**Lattice parameter b, lattice parameter a and density of states near the Fermi level of crystals of space group Cmmm that contain carbon: calculated values**

We calculated the lattice parameter b, lattice parameter a and density of states near the Fermi level of 6 crystals of space group Cmmm that contain carbon with SCAN+rVV10, using VASP, and collected the results in the table below. The column for mean atomic mass followed from the composition alone and did not depend on the calculations.

```
crystal  b (Å)  mean atomic mass (u)  a (Å)  DOS within 0.2 eV of the Fermi level (states/eV per atom)
V4C3     8.200                  34.3   5.76                                                        0.6
Ti4C3    8.580                  32.5   6.11                                                        0.4
Mo4C3    8.549                  60.0   6.03                                                        0.4
W4C3     8.600                 110.2   6.03                                                        0.3
Zr3NbC4  9.269                  51.8   6.56                                                        0.2
Zr3TaC4  9.254                  62.8   6.55                                                        0.2
```

The lattice parameter b ranged from 8.200 Å for V4C3 to 9.269 Å for Zr3NbC4. The data showed a general tendency for the density of states near the Fermi level to be lower where the lattice parameter b was larger.